## Crystals of space group Fd-3m: formation energy, mean nearest-neighbour distance and density

Here are the formation energy, mean nearest-neighbour distance and density of 7 crystals of space group Fd-3m, as obtained from PET-OMat-S calculations with UPET. The mean atomic mass is given by the composition, so it does not come out of the calculations.

| crystal | mean atomic mass (u) | formation energy (eV/atom) | mean nearest-neighbour distance (Å) | density (g/cm³) |
|---|---|---|---|---|
| TiS2 | 37.33 | -1.2707 | 2.4338 | 3.14 |
| Si3N4 | 20.04 | -1.0096 | 1.8163 | 3.95 |
| Ni3S4 | 43.47 | -0.3904 | 2.2092 | 4.82 |
| SnSe2 | 92.22 | -0.3464 | 2.7550 | 5.51 |
| Ge3N4 | 39.13 | 0.0050 | 1.9435 | 6.35 |
| Sn3N4 | 58.88 | 0.1527 | 2.1452 | 7.17 |
| CoCu | 61.24 | 0.1348 | 2.5188 | 9.00 |

There is a tendency for the mean nearest-neighbour distance to be larger where the mean atomic mass is higher. Sn3N4 and TiS2 go against this: the mean atomic mass of Sn3N4 is higher (58.88 u against 37.33 u), yet its mean nearest-neighbour distance is smaller (2.1452 Å against 2.4338 Å). SnSe2 has the largest mean nearest-neighbour distance in the table at 2.7550 Å, and Si3N4 the smallest mean nearest-neighbour distance at 1.8163 Å.